## Surface energy and mean nearest-neighbour distance across films with (11-20) faces that contain oxygen

Below are 8 films with (11-20) faces that contain oxygen with their surface energy and mean nearest-neighbour distance, calculated with MACE-MPA-0 using MACE.

```
crystal           crystal structure    film  surface energy (J/m²)  mean nearest-neighbour distance (Å)
BaMgC2O6(11-20)                R-3m   7.5 Å                   0.84                                 1.51
ScZnInO4(11-20)                 R3m   5.2 Å                   1.05                                 2.00
HfAl2CdO6(11-20)              P-3m1   3.4 Å                   0.38                                 1.87
NaLaO2(11-20)                  R-3m   5.5 Å                   1.11                                 2.33
LaYO3(11-20)                   P3m1   9.5 Å                   1.06                                 2.27
LaAlO3(11-20)                  R-3c   8.0 Å                   1.13                                 1.98
PbSbAsO6(11-20)                P312  10.3 Å                   0.70                                 1.93
ZnBeO2(11-20)                  P3m1   5.9 Å                   0.59                                 1.65
```

Crystals with a higher surface energy tend to have a larger mean nearest-neighbour distance as well. BaMgC2O6(11-20) and HfAl2CdO6(11-20) go against this. BaMgC2O6(11-20) has the higher surface energy (0.84 J/m² against 0.38 J/m²), yet its mean nearest-neighbour distance is smaller (1.51 Å against 1.87 Å). By mean nearest-neighbour distance, NaLaO2(11-20) comes out on top with 2.33 Å and BaMgC2O6(11-20) at the bottom with 1.51 Å.